### On the maximum atomic spin moments of crystals that contain iron

For 16 crystals that contain iron, the maximum atomic spin moments were calculated with rSCAN in VASP, and the results are collected in the following table. The geometries had been obtained in advance by relaxation with PBEsol. The column of mean atomic masses is derived from the formulae and does not depend on the calculations.

| crystal | max. spin moment of an atom (μB) | mean atomic mass (u) |
|---|---|---|
| FeP (Pnma) | 1.073 | 43 |
| FeAs (Pnma) | 1.662 | 65 |
| SrFePt (Imma) | 2.920 | 113 |
| Fe2Ni2Ru (I4mm) | 2.945 | 66 |
| Fe5Co4Ni (R-3m) | 2.980 | 57 |
| Fe6Co5Pt (Pmmm) | 3.044 | 69 |
| V2FeCoNi6Pd6 (I-42m) | 3.346 | 75 |
| MnFe2Ni3 (P4/mmm) | 3.414 | 57 |
| GeFe2O4 (spinel) | 3.631 | 35 |
| LiFePO4 (Pnma) | 3.659 | 23 |
| MnFe3N (Pm-3m) | 3.694 | 47 |
| Fe3O4 (Fd-3m) | 3.777 | 33 |
| LiFeSbO4 (Pnma) | 3.867 | 36 |
| GaFe2O4 (spinel) | 3.919 | 35 |
| FeCuF4 (Cmmm) | 4.002 | 33 |
| ScAl2FeO6 (P-3m1) | 4.169 | 25 |

At one end of the range lies ScAl2FeO6, with a maximum atomic spin moment of 4.169 μB, and at the other end lies FeP, with a maximum atomic spin moment of 1.073 μB. The maximum atomic spin moment and the mean atomic mass are broadly related in the opposite sense, a larger maximum atomic spin moment usually going with a lower mean atomic mass. Comparison of V2FeCoNi6Pd6 with FeP shows a departure from this pattern. The maximum atomic spin moment of V2FeCoNi6Pd6 is larger (3.346 μB compared with 1.073 μB), whereas its mean atomic mass is higher (75 u compared with 43 u). A nearly equal maximum atomic spin moment is found for SrFePt (2.920 μB) and Fe2Ni2Ru (2.945 μB), whereas the mean atomic mass is 113 u for the former and 66 u for the latter. Of the crystals listed, 6 contain oxygen. Their mean maximum atomic spin moment is 3.837 μB, against 2.908 μB for the others.